The following table holds density of states near the Fermi level and work function of 7 films with (111) faces that contain hydrogen, as computed with PBE in GPAW.

| crystal | film | DOS within 0.2 eV of the Fermi level (states/eV per atom) | work function (eV) |
|---|---|---|---|
| TiH2(111) | 10 Å, H at the surface | 0.735 | 4.16 |
| Ti3H4F2(111) | 8 Å, F at the surface | 0.623 | 4.05 |
| Lu5H8N2(111) | 14 Å, N at the surface | 0.615 | 6.19 |
| Ti2H3Cl(111) | 10 Å, Cl at the surface | 0.499 | 3.83 |
| Ti2H3Br(111) | 10 Å, Br at the surface | 0.477 | 3.36 |
| Ti3H4Cl2(111) | 8 Å, Cl at the surface | 0.422 | 3.82 |
| LuH2(111) | 14 Å, H at the surface | 0.162 | 2.98 |

The work function spans from 2.98 eV for LuH2(111) to 6.19 eV for Lu5H8N2(111). The table shows the density of states near the Fermi level mostly following the work function: larger work function, higher density of states near the Fermi level. Not every pair follows the pattern. For Lu5H8N2(111) and TiH2(111), the work functions are 6.19 eV and 4.16 eV, so Lu5H8N2(111) has the larger work function, yet the densities of states near the Fermi level are 0.615 states/eV per atom and 0.735 states/eV per atom, and the density of states near the Fermi level of Lu5H8N2(111) is the lower one.